The table lists the substitution energy and gap between filled and empty levels of 11 selenium-doped crystals that contain sulfur, calculated at the PBEsol level with GPAW.

\begin{tabular}{lrrrr}
\hline
crystal & crystal structure & defect & substitution energy (eV) & gap between filled and empty levels (eV) \\
\hline
LaCuSO & P4/nmm & Se-doped, cell of 32 atoms & 0.3 & 1.54 \\
Cs2S3 & Cmc2\_1 & Se-doped, cell of 30 atoms & 0.1 & 1.25 \\
HfS2 & – & Se-doped, sheet, cell of 36 atoms & 0.4 & 1.04 \\
As4Te3S3 & – & Se-doped, sheet, cell of 20 atoms & -0.4 & 0.94 \\
Zn3CdTeS3 & P3m1 & Se-doped, cell of 32 atoms & -0.8 & 0.39 \\
CuInS2 & I-42d & Se-doped, cell of 32 atoms & 0.3 & 0.00 \\
PdS & P4\_2/m & Se-doped, cell of 32 atoms & 0.3 & 0.00 \\
ZrSiS & Cmme & Se-doped, +1.6\% biaxial strain in the (110) plane, cell of 24 atoms & 0.5 & 0.00 \\
Sb4AsPS4 & Cm & Se-doped, cell of 30 atoms & 0.1 & 0.00 \\
CdHgTeS & R3m & Se-doped, cell of 28 atoms & -0.4 & 0.00 \\
HgS & zinc blende & Se-doped, cell of 32 atoms & 0.0 & 0.00 \\
\hline
\end{tabular}

For the crystals listed, the substitution energy shows no evident dependence on the gap between filled and empty levels. The 3 crystals that contain tellurium have a mean substitution energy of -0.5 eV, compared with 0.2 eV for the remaining entries. The highest substitution energy in the table, 0.5 eV, belongs to Se-doped ZrSiS, and the lowest, -0.8 eV, to Se-doped Zn3CdTeS3.

The defects considered are neutral. Their energies are given for atoms exchanged with the pure elements.